Here we have calculated the minimum direct gap, density, mean nearest-neighbour distance and maximum zone-centre phonon frequency without LO shift for 11 crystals of space group Pmm2, using PBE as the method and CP2K as the program, and collected the results in a table.

```
crystal    minimum direct gap (eV)  density (g/cm³)  mean nearest-neighbour distance (Å)  max. phonon at Γ, no LO shift (cm⁻¹)
TaNb3N4                       0.63             9.71                                2.229                                587.69
BaTiTe2H2                     0.27             5.96                                2.365                               1265.28
ZnCdSeS                       0.83             4.80                                2.469                                250.93
ZnGeCS                        0.67             4.67                                2.094                                661.90
BaPbAsBr                      1.03             4.29                                2.984                                168.79
AlGaSbP                       0.34             4.09                                2.496                                377.69
Al4Sb2AsP                     0.68             3.64                                2.515                                374.47
BaCaAsI                       0.94             3.23                                3.002                                223.74
Al4SbAsP2                     0.77             3.21                                2.456                                390.51
CaGeCS                        0.56             3.20                                2.216                                598.90
ScAlAsP                       1.31             2.97                                2.477                                359.25
```

In most cases, the crystal with the larger mean nearest-neighbour distance of a pair is also the one whose maximum zone-centre phonon frequency without LO shift is lower, so one property tends to fall as the other rises. The comparison of BaTiTe2H2 with CaGeCS goes against the trend. Although BaTiTe2H2 has the larger mean nearest-neighbour distance of the two, 2.365 Å rather than 2.216 Å, its maximum zone-centre phonon frequency without LO shift is higher: 1265.28 cm⁻¹ against 598.90 cm⁻¹. Another case worth looking at is AlGaSbP, whose mean nearest-neighbour distance of 2.496 Å is larger than the 2.469 Å of ZnCdSeS, while its maximum zone-centre phonon frequency without LO shift of 377.69 cm⁻¹ is nevertheless higher than the 250.93 cm⁻¹ we find for ZnCdSeS. If we separate the crystals that contain arsenic from the others, we find a mean maximum zone-centre phonon frequency without LO shift of 303.35 cm⁻¹ for these 5 and 623.73 cm⁻¹ for the remaining ones.